The table below covers 17 crystals of space group P4/mmm that contain platinum. The Grüneisen parameter, bulk modulus and linear thermal expansion coefficient at 300 K in it were calculated with PET-OMAD-S, using UPET 0.3.1.

```
crystal  Grüneisen parameter at 300 K  bulk modulus (GPa)  linear thermal expansion at 300 K (×10⁻⁶/K)
PtIr                            2.166              297.83                                            7
TaPt                            2.153              236.00                                            8
VPt                             2.145              254.30                                            8
PtRu                            2.641              301.41                                            8
Ti2PtW                          1.980              192.11                                            9
PtRh                            2.703              280.21                                            9
InPt5P                          2.478              218.83                                           10
AlCuPt2                         2.029              198.74                                           10
Hg2Pt                           1.514              100.06                                           10
AlPt5P                          2.726              230.65                                           10
PdPt                            2.758              237.74                                           10
AuPt                            2.875              218.06                                           11
ZnPt                            2.406              186.83                                           12
AgPt                            2.633              181.36                                           12
CuPt                            2.720              198.23                                           14
K2PtCl4                         1.290               13.62                                           43
K2PtBr4                         1.450               11.72                                           51
```

There's a tendency here in the other direction. Where the linear thermal expansion coefficient at 300 K is larger, the bulk modulus is usually lower. Not every crystal fits, though. CuPt has a linear thermal expansion coefficient at 300 K of 14 ×10⁻⁶/K against 10 ×10⁻⁶/K for Hg2Pt, but its bulk modulus, at 198.23 GPa, is higher than the 100.06 GPa of Hg2Pt. Going by the trend, InPt5P has the larger linear thermal expansion coefficient at 300 K, 10 ×10⁻⁶/K against 9 ×10⁻⁶/K for Ti2PtW, so one would expect the usual ordering in bulk modulus. It does not hold here either, since 218.83 GPa for InPt5P is higher than 192.11 GPa for Ti2PtW. In the series CuPt 198.23 GPa, AgPt 181.36 GPa, AuPt 218.06 GPa, one element is swapped for the next one down its group, but the bulk modulus doesn't follow a steady direction.